Computed elastic constant C12, elastic constant C11 and longitudinal speed of sound of crystals that contain hafnium

For 12 crystals that contain hafnium we calculated the elastic constant C12, elastic constant C11 and longitudinal speed of sound with PET-OMat-S in UPET, and the table collects the results. Calculations like these do not tell us whether all of these crystals can be made, and some exist only on paper.

```
crystal                C12 (GPa)  C11 (GPa)  longitudinal speed of sound (km/s)
HfTaWC3 (I4mm)             222.7        523                                 6.1
ZrHfN2 (I4_1/amd)          116.6        501                                 6.4
HfV4N5 (I4/m)              133.0        458                                 7.5
ZrHf2CN2 (P3m1)            126.7        432                                 6.2
HfMoN2 (P312)              179.5        417                                 6.5
ZrHf2MoN4 (P4mm)           265.3        395                                 6.0
HfTaO4 (P-42_1m)           209.6        287                                 6.0
HfNiRuSi2 (I-4m2)          153.8        261                                 5.7
Hf2NiPtSn2 (R3m)            88.6        222                                 4.4
Hf3Fe8W (P3m1)              66.1        204                                 4.2
Hf2AlAsTe2 (P-4m2)          58.4        158                                 3.4
HfAlPd (half-Heusler)       92.9        137                                 3.7
```

Roughly speaking, the crystals that have the higher longitudinal speed of sound are also the ones with the higher elastic constant C11, though there are exceptions. HfMoN2 and HfTaWC3 go against the trend. HfMoN2 has the higher longitudinal speed of sound of the two (6.5 km/s versus 6.1 km/s), but its elastic constant C11 of 417 GPa is lower than the 523 GPa we get for HfTaWC3.